Here I collect 9 crystals of two elements and give their density of states near the Fermi level and mean nearest-neighbour distance, each calculated with optB86b-vdW using VASP.

```
crystal     structure  DOS within 0.2 eV of the Fermi level (states/eV per atom)  mean nearest-neighbour distance (Å)
ScCd        CsCl type                                                        1.1                                3.035
Ag3As            Pmm2                                                        0.3                                2.891
ZnAg        CsCl type                                                        0.2                                2.728
Ni2Si    antifluorite                                                        0.7                                2.291
InAg3           P-3m1                                                        0.3                                2.912
LiTa3           Pm-3n                                                        1.2                                2.646
NbN         NiAs type                                                        0.2                                2.207
Si2Sn          P6/mmm                                                        0.6                                2.664
ZrZn        CsCl type                                                        0.3                                2.870
```

If I sort the crystals by density of states near the Fermi level, the mean nearest-neighbour distances show no clear pattern along the list. The largest mean nearest-neighbour distance in the table belongs to ScCd, at 3.035 Å, and the smallest to NbN, at 2.207 Å.